MACE calculations at the MACE-MPA-0+D3(BJ) level were carried out for 17 films that contain hafnium, and the resulting surface energy and mean nearest-neighbour distance are tabulated below.

```json
[
  {"crystal": "RbHfAgTe3(001)", "crystal structure": "P2_1/m", "film": "10.0 Å", "surface energy (J/m²)": 0.43, "mean nearest-neighbour distance (Å)": 2.934},
  {"crystal": "Hf2AlPt2Sb(110)", "crystal structure": "I-42d", "film": "4.4 Å", "surface energy (J/m²)": 1.89, "mean nearest-neighbour distance (Å)": 2.592},
  {"crystal": "ZrHfSe4(100)", "crystal structure": "I-4m2", "film": "7.9 Å", "surface energy (J/m²)": 0.49, "mean nearest-neighbour distance (Å)": 2.562},
  {"crystal": "HfSO(001)", "crystal structure": "P2_13", "film": "8.4 Å", "surface energy (J/m²)": 1.80, "mean nearest-neighbour distance (Å)": 2.163},
  {"crystal": "HfC(11-20)", "crystal structure": "P6_3mc", "film": "9.5 Å", "surface energy (J/m²)": 2.39, "mean nearest-neighbour distance (Å)": 2.146},
  {"crystal": "Sr2ZrHfO6(100)", "crystal structure": "I4/m", "film": "11.5 Å", "surface energy (J/m²)": 1.42, "mean nearest-neighbour distance (Å)": 2.135},
  {"crystal": "ZrHfO4(010)", "crystal structure": "Pmmn", "film": "5.4 Å", "surface energy (J/m²)": 1.92, "mean nearest-neighbour distance (Å)": 2.114},
  {"crystal": "Sr2HfSnO6(100)", "crystal structure": "I4/m", "film": "5.7 Å", "surface energy (J/m²)": 1.36, "mean nearest-neighbour distance (Å)": 2.095},
  {"crystal": "HfO2(010)", "crystal structure": "P2_1/c", "film": "10.4 Å", "surface energy (J/m²)": 2.81, "mean nearest-neighbour distance (Å)": 2.032},
  {"crystal": "Li2HfO3(010)", "crystal structure": "C2/c", "film": "13.4 Å", "surface energy (J/m²)": 2.86, "mean nearest-neighbour distance (Å)": 2.021},
  {"crystal": "HfSnO4(110)", "crystal structure": "I4_1/amd", "film": "9.6 Å", "surface energy (J/m²)": 1.07, "mean nearest-neighbour distance (Å)": 1.998},
  {"crystal": "MgHf2O5(001)", "crystal structure": "Cmcm", "film": "10.5 Å", "surface energy (J/m²)": 1.90, "mean nearest-neighbour distance (Å)": 1.973},
  {"crystal": "HfSiC2(11-20)", "crystal structure": "R3m", "film": "8.3 Å", "surface energy (J/m²)": 1.33, "mean nearest-neighbour distance (Å)": 1.926},
  {"crystal": "HfGeO4(100)", "crystal structure": "Cmmm", "film": "6.6 Å", "surface energy (J/m²)": 0.83, "mean nearest-neighbour distance (Å)": 1.897},
  {"crystal": "HfTiO4(001)", "crystal structure": "P2_1/c", "film": "5.2 Å", "surface energy (J/m²)": 1.25, "mean nearest-neighbour distance (Å)": 1.880},
  {"crystal": "HfTiSi2C4(11-20)", "crystal structure": "P3m1", "film": "4.9 Å", "surface energy (J/m²)": 1.83, "mean nearest-neighbour distance (Å)": 1.837},
  {"crystal": "HfSiO4(100)", "crystal structure": "Pmn2_1", "film": "4.5 Å", "surface energy (J/m²)": 1.72, "mean nearest-neighbour distance (Å)": 1.746}
]
```

No clear relation between the mean nearest-neighbour distance and the surface energy is apparent in this table.